### Calculated formation energy and band gap for crystals that contain gallium

Calculated formation energy and band gap for 20 crystals that contain gallium are tabulated here. Method: PBEsol, program: ABINIT 10.8.3. Mean atomic mass comes from the formula alone, not from the calculations.

```
crystal       structure  formation energy (eV/atom)  band gap (eV)  mean atomic mass (u)
GaBiN2             R-3m                        0.41          0.000                  76.7
GaB2As3            P3m1                        0.06          0.000                  52.7
Ga3B2SbAs3N3       P31m                        0.00          0.000                  51.6
GaIn3BiP3          Pmm2                       −0.11          0.000                  89.5
Al2Ga2Sb3P           Pm                       −0.15          0.000                  73.7
Ga2In2SbAsP2         Cm                       −0.16          0.000                  78.5
GaB2P3             P3m1                       −0.20          0.000                  30.7
Ga5Sb2P3            R3m                       −0.22          0.000                  68.5
GaCuSe2          P4/mmm                       −0.26          0.000                  72.8
AlGa3In2P6           Cm                       −0.35          1.251                  54.3
Ga3AsP2            P3m1                       −0.37          1.169                  57.7
Ga6AsP5              Cm                       −0.39          1.395                  54.0
ScGa2In3N6           Cm                       −0.46          0.809                  51.1
Al2Ga3InN6           Cm                       −0.79          1.664                  38.5
YGaN2             P-4m2                       −0.91          0.385                  46.7
YGaN2                Cm                       −1.01          1.387                  46.7
Sc2Al2GaInN6         Cm                       −1.14          2.293                  34.4
Na2AlGaO4            Pc                       −2.25          3.283                  25.8
LuGaO3             Pnma                       −2.78          3.866                  58.5
SrCaNbGaO6          I-4                       −2.78          3.659                  38.6
```

Crystals with a higher formation energy mostly have a smaller band gap. The comparison between AlGa3In2P6 and YGaN2 (P-4m2) breaks the pattern. The formation energy is −0.35 eV/atom for AlGa3In2P6 and −0.91 eV/atom for YGaN2 (P-4m2), but the band gap of AlGa3In2P6, 1.251 eV, is larger than the 0.385 eV found for YGaN2 (P-4m2). Likewise, Al2Ga3InN6 has a higher formation energy than YGaN2 (Cm) (−0.79 eV/atom against −1.01 eV/atom) while its band gap (1.664 eV) is larger than that of YGaN2 (Cm) (1.387 eV).